Here are 14 crystals of space group P-6m2 together with their Fermi velocity and density of states near the Fermi level. These values are calculated, not measured: the method is r2SCAN, and the program is VASP. A relaxation with PBE provided the crystal structures for these calculations. The mean atomic mass is not a result of the calculations. It follows directly from the chemical formula.

| crystal | mean Fermi velocity (×10⁵ m/s) | mean atomic mass (u) | DOS within 0.2 eV of the Fermi level (states/eV per atom) |
|---|---|---|---|
| TiNbC2 | 3.13 | 41.20 | 0.561 |
| Cu2BiSb | 7.89 | 114.46 | 0.406 |
| LaZnAg | 4.49 | 104.05 | 0.657 |
| Cr2AsP | 4.48 | 52.47 | 0.528 |
| CaAlSi | 6.87 | 31.72 | 0.320 |
| TaNbC2 | 4.71 | 74.47 | 0.353 |
| GaIr2As | 7.94 | 132.27 | 0.359 |
| CdPt2Sn | 8.29 | 155.32 | 0.344 |
| NbMoN2 | 3.85 | 54.22 | 0.480 |
| Ru3Mo | 4.85 | 99.79 | 0.935 |
| InCo2Sb | 5.31 | 88.61 | 0.542 |
| Ni2CuRu | 3.37 | 70.50 | 1.025 |
| LuGaGe | 6.41 | 105.77 | 0.273 |
| Nb2AsP | 3.14 | 72.93 | 0.392 |

Comparing the columns, crystals with a higher mean atomic mass mostly have a higher Fermi velocity as well. A departure from this is found for LaZnAg and CaAlSi. Although the mean atomic mass of LaZnAg is higher (104.05 u versus 31.72 u), its Fermi velocity is lower (4.49 ×10⁵ m/s versus 6.87 ×10⁵ m/s). The highest Fermi velocity in the table belongs to CdPt2Sn (8.29 ×10⁵ m/s). The lowest belongs to TiNbC2 (3.13 ×10⁵ m/s).